# Calculated work function and density of states near the Fermi level of films with (100) faces

Calculations with rev-vdW-DF2 in CP2K provided the work function and density of states near the Fermi level for the 9 films with (100) faces in the following table. Geometries come from an earlier relaxation with r2SCAN.

```
crystal          crystal structure    film  work function (eV)  DOS within 0.2 eV of the Fermi level (states/eV per atom)
AgAu2Pt3(100)                   C2   9.3 Å                5.76                                                      0.867
Cu2Pt(100)                  I4/mmm   6.9 Å                4.91                                                      0.507
BaMgSi(100)                 P4/nmm   6.9 Å                3.31                                                      0.418
Ag2Mo3(100)                   C2/m   6.8 Å                4.70                                                      1.112
TiTaSi2Ge2(100)                 C2   4.3 Å                4.57                                                      0.487
LaPd2Sb2(100)               P4/nmm   4.6 Å                4.31                                                      0.581
RhW(100)                      Pmma  13.2 Å                5.10                                                      0.748
GaRu3(100)                  I4/mmm   7.4 Å                5.10                                                      1.425
Al4CuRu(100)                  I422  11.9 Å                4.30                                                      0.462
```

Among these crystals, the largest work function belongs to AgAu2Pt3(100), at 5.76 eV, and the smallest to BaMgSi(100), at 3.31 eV. In general, a higher density of states near the Fermi level goes with a larger work function in this table, though not in every case. One case against the tendency: Ag2Mo3(100), with a higher density of states near the Fermi level than RhW(100) (1.112 states/eV per atom against 0.748 states/eV per atom), has a work function of 4.70 eV, which is smaller than the 5.10 eV of RhW(100).